For 7 crystals of three elements, the band gap, effective hole mass and formation energy given below were calculated at the PBEsol level using Quantum ESPRESSO. The mean atomic mass requires no calculation beyond the formula and is given for reference.

```
crystal   structure  band gap (eV)  hole mass (mₑ)  formation energy (eV/atom)  mean atomic mass (u)
K5Br2Cl3       Immm           4.58            1.83                      −1.944                  46.2
MgNb2O6    P2_12_12           2.89            2.61                      −2.783                  34.0
ZrSO          P2_13           2.36            0.63                      −2.620                  46.4
Ca2MgSe3       Immm           2.12            0.38                      −1.760                  56.9
AlGa5P6        P31m           1.39            0.28                      −0.427                  46.8
MgGeN2        I-42d           2.59            0.53                      −0.681                  31.2
HfTiO4         R-3m           1.53            0.64                      −3.216                  48.4
```

Of all entries, the band gap is largest for K5Br2Cl3, at 4.58 eV, and smallest for AlGa5P6, at 1.39 eV. As a rule, though not without exception, the crystals with a larger effective hole mass also show a larger band gap. The tendency does not hold for HfTiO4 compared with MgGeN2. Although the effective hole mass of HfTiO4 is larger, 0.64 mₑ as opposed to 0.53 mₑ, its band gap of 1.53 eV is smaller than the 2.59 eV of MgGeN2.

Band gaps from PBEsol are, as a rule, smaller than the measured ones.